Volume per atom, basal-plane product of resistivity and mean free path and density of states near the Fermi level across crystals that contain tin

The table lists the volume per atom, basal-plane product of resistivity and mean free path and density of states near the Fermi level of 13 crystals that contain tin, calculated with PBEsol in VASP 6.6.1. The mean atomic mass requires no calculation beyond the formula and is given for reference.

| crystal | structure | mean atomic mass (u) | volume per atom (Å³) | basal-plane product of resistivity and mean free path (×10⁻¹⁶ Ω m²) | DOS within 0.2 eV of the Fermi level (states/eV per atom) |
|---|---|---|---|---|---|
| AuSn | NiAs type | 158 | 22.54 | 10.428 | 0.32 |
| InAuSn2 | P4/mmm | 137 | 23.24 | 8.638 | 0.39 |
| AgAuSn2 | P-3m1 | 136 | 22.53 | 9.737 | 0.35 |
| AuRhSn2 | P-3m1 | 134 | 20.30 | 8.286 | 0.43 |
| Ag2AuSn | P3m1 | 133 | 18.80 | 8.097 | 0.30 |
| CoAuSn2 | P-3m1 | 123 | 18.92 | 7.900 | 0.55 |
| MgAuSn | P6_3mc | 113 | 21.90 | 12.625 | 0.34 |
| CuSn3 | P4/mmm | 105 | 22.17 | 7.386 | 0.43 |
| Ni3AuSn2 | P6/mmm | 102 | 16.37 | 19.972 | 0.59 |
| InCuSn | R-3m | 99 | 21.04 | 10.338 | 0.38 |
| Zr3Sn | I4/mmm | 98 | 21.77 | 11.391 | 1.04 |
| PtSnO2 | R-3m | 86 | 14.51 | 10.423 | 0.40 |
| NiCuSn | I4mm | 80 | 14.21 | 9.128 | 0.38 |

The basal-plane product of resistivity and mean free path ranges from 7.386 ×10⁻¹⁶ Ω m² for CuSn3 to 19.972 ×10⁻¹⁶ Ω m² for Ni3AuSn2. No clear relation between mean atomic mass and basal-plane product of resistivity and mean free path is evident in this table.